The table lists the distance to the site's neighbours, substitution energy and change in volume per atom of 10 yttrium-doped crystals that contain silicon, calculated with PET-OMat-S in UPET 0.3.1.

```json
[
  {"crystal": "CaSi", "crystal structure": "Cmcm", "defect": "Y-doped, cell of 32 atoms", "mean distance to neighbours (Å)": 3.45, "substitution energy (eV)": -0.350, "change in volume (%)": -0.813},
  {"crystal": "ThTc2Si2", "crystal structure": "I4/mmm", "defect": "Y-doped, +1.6% biaxial strain in the (001) plane, cell of 25 atoms", "mean distance to neighbours (Å)": 3.29, "substitution energy (eV)": 0.284, "change in volume (%)": -0.278},
  {"crystal": "CeCo2Si2", "crystal structure": "I4/mmm", "defect": "Y-doped, cell of 25 atoms", "mean distance to neighbours (Å)": 3.09, "substitution energy (eV)": -0.326, "change in volume (%)": -0.743},
  {"crystal": "LuMnCoSi2", "crystal structure": "I-4m2", "defect": "Y-doped, cell of 25 atoms", "mean distance to neighbours (Å)": 3.08, "substitution energy (eV)": -0.075, "change in volume (%)": 0.630},
  {"crystal": "BaCaSi4", "crystal structure": "P2/m", "defect": "Y-doped, cell of 24 atoms", "mean distance to neighbours (Å)": 3.07, "substitution energy (eV)": -0.016, "change in volume (%)": -3.513},
  {"crystal": "CaSi2", "crystal structure": "R-3m", "defect": "Y-doped, cell of 36 atoms", "mean distance to neighbours (Å)": 3.06, "substitution energy (eV)": -0.309, "change in volume (%)": -0.785},
  {"crystal": "Hf2Ti5NbSi8", "crystal structure": "Pmm2", "defect": "Y-doped, cell of 32 atoms", "mean distance to neighbours (Å)": 3.02, "substitution energy (eV)": 0.207, "change in volume (%)": 1.721},
  {"crystal": "HfSiC2", "crystal structure": "R3m", "defect": "Y-doped, +2.25% biaxial strain in the (0001) plane, cell of 28 atoms", "mean distance to neighbours (Å)": 2.31, "substitution energy (eV)": 1.591, "change in volume (%)": 1.093},
  {"crystal": "HfSiO4", "crystal structure": "I4_1/amd", "defect": "Y-doped, cell of 36 atoms", "mean distance to neighbours (Å)": 2.30, "substitution energy (eV)": 2.117, "change in volume (%)": 2.446},
  {"crystal": "NbSi3C4", "crystal structure": "P3m1", "defect": "Y-doped, cell of 32 atoms", "mean distance to neighbours (Å)": 2.27, "substitution energy (eV)": 0.508, "change in volume (%)": 2.205}
]
```

The change in volume per atom of Y-doped HfSiO4 is the largest in the table, at 2.446 %, and that of Y-doped BaCaSi4 the smallest, at −3.513 %. On the whole, the substitution energy rises with the change in volume per atom.

For Y-doped CeCo2Si2 and Y-doped BaCaSi4 the order is different: Y-doped CeCo2Si2 has the larger change in volume per atom (−0.743 % versus −3.513 %), while its substitution energy (−0.326 eV) is lower than that of Y-doped BaCaSi4 (−0.016 eV). The mean change in volume per atom is −1.704 % over the 3 crystals that contain calcium and 1.011 % over the remainder.

Energies are given for neutral defects, taking the pure elements as the source and sink of atoms.